In the table, 14 crystals of the CsCl type appear with their volume per atom and Fermi velocity. Each value was calculated with r2SCAN in the unnamed code.

```
crystal,volume per atom (Å³),mean Fermi velocity (×10⁵ m/s)
TiNi,13.4,3.7
AlPt,14.4,10.0
TiRh,14.8,3.6
CdCu,15.6,14.5
ZrOs,17.5,9.7
ZrRh,17.6,5.7
AlIn,21.7,15.3
ThP,22.5,5.2
ThAs,24.3,4.8
ThGa,25.3,4.4
CaTl,28.7,10.0
ThSb,28.9,4.3
ThSn,29.2,3.6
PbTe,31.7,5.7
```

The volume per atom was largest for PbTe and smallest for TiNi, with values of 31.7 Å³ and 13.4 Å³. We found no clear connection between Fermi velocity and volume per atom among these crystals. The values ThP 22.5 Å³, ThAs 24.3 Å³, ThSb 28.9 Å³ showed the volume per atom rising at each step as one element was taken further down its group. For the 5 entries that contain thorium, the mean volume per atom came to 26.0 Å³, whereas the other entries gave 19.5 Å³.